**Table of maximum atomic spin moment and gap between filled and empty levels for point defects in crystals that contain oxygen**

For 12 point defects in crystals that contain oxygen, the maximum atomic spin moment and gap between filled and empty levels were calculated with LAK using VASP and are given below. All calculations start from structures relaxed with r2SCAN.

| crystal | crystal structure | defect | max. spin moment of an atom (μB) | gap between filled and empty levels (eV) |
|---|---|---|---|---|
| SiO2 | P3_221 | H-doped, cell of 27 atoms | 0.29 | 2.639 |
| NaIO4 | I4_1/a | N-doped, cell of 24 atoms | 0.62 | 1.758 |
| Al2SiO5 | P-1 | Si vacancy (site 1 of 2), cell of 31 atoms | 0.76 | 1.508 |
| MgSiO3 | C2/c | Sb-doped, cell of 60 atoms | 0.23 | 1.478 |
| Mg2ZnO3 | P-6m2 | Au-doped, cell of 48 atoms | 0.48 | 1.023 |
| Li2SiO3 | Cmc2_1 | Li-on-Si antisite, cell of 48 atoms | 1.02 | 0.924 |
| Mg2V2O7 | P-1 | 7.14% As | 0.91 | 0.775 |
| NaScSe2O6 | Pnma | Hf-doped, cell of 40 atoms | 0.28 | 0.755 |
| Sc2AlGaO6 | R3 | Al vacancy, cell of 39 atoms | 0.52 | 0.559 |
| Zn2Ni3O8 | P6_3mc | Zn vacancy (4-fold site), cell of 25 atoms | 0.46 | 0.039 |
| Ag3SeNO3 | R3c | Br-doped, cell of 32 atoms | 0.20 | 0.000 |
| SrTiO3 | I4/mcm | 16.7% N | 0.58 | 0.000 |

In this table, the gap between filled and empty levels and the maximum atomic spin moment show no clear relation. A mean gap between filled and empty levels of 1.637 eV is found for the 4 crystals that contain silicon, against 0.614 eV for the remaining ones.